Mean nearest-neighbour distance and surface energy of films with (100) faces

Calculations with PET-MAD-S 1.6 in UPET provide the mean nearest-neighbour distance and surface energy of the 10 films with (100) faces compiled below.

| crystal | crystal structure | film | mean nearest-neighbour distance (Å) | surface energy (J/m²) |
|---|---|---|---|---|
| Li3PS4(100) | I-42m | 5.5 Å | 2.1384 | 0.512 |
| GaInO3(100) | C2/m | 6.4 Å | 1.9086 | 0.549 |
| Sr2ZrTiO6(100) | I4/m | 5.6 Å | 2.0165 | 1.101 |
| Si2GeC(100) | P-4m2 | 5.2 Å | 2.0592 | 1.312 |
| TiPtSi2(100) | Pmn2_1 | 7.1 Å | 2.4148 | 1.331 |
| HfO2(100) | P4_2/nmc | 16.2 Å | 2.0435 | 1.492 |
| MoGe2(100) | Pnma | 12.6 Å | 2.5791 | 1.722 |
| Ta2Ga3(100) | P4/m | 15.8 Å | 2.6536 | 1.977 |
| Zr2Ga(100) | I4/mcm | 13.2 Å | 2.7823 | 2.156 |
| WSiGe(100) | P4/nmm | 9.8 Å | 2.5723 | 2.408 |

A larger mean nearest-neighbour distance generally goes with a higher surface energy in this set. Li3PS4(100) and Sr2ZrTiO6(100) run counter to this trend. The mean nearest-neighbour distance is 2.1384 Å for Li3PS4(100) and 2.0165 Å for Sr2ZrTiO6(100), whereas the surface energy is 0.512 J/m² and 1.101 J/m², so that the surface energy of Li3PS4(100) is lower despite its larger mean nearest-neighbour distance. Likewise, Ta2Ga3(100) has a larger mean nearest-neighbour distance than WSiGe(100) (2.6536 Å and 2.5723 Å, respectively), while the surface energy of Ta2Ga3(100) (1.977 J/m²) is lower than that of WSiGe(100) (2.408 J/m²). With 2.7823 Å, Zr2Ga(100) shows the largest mean nearest-neighbour distance of the crystals listed, whereas GaInO3(100) shows the smallest mean nearest-neighbour distance, 1.9086 Å.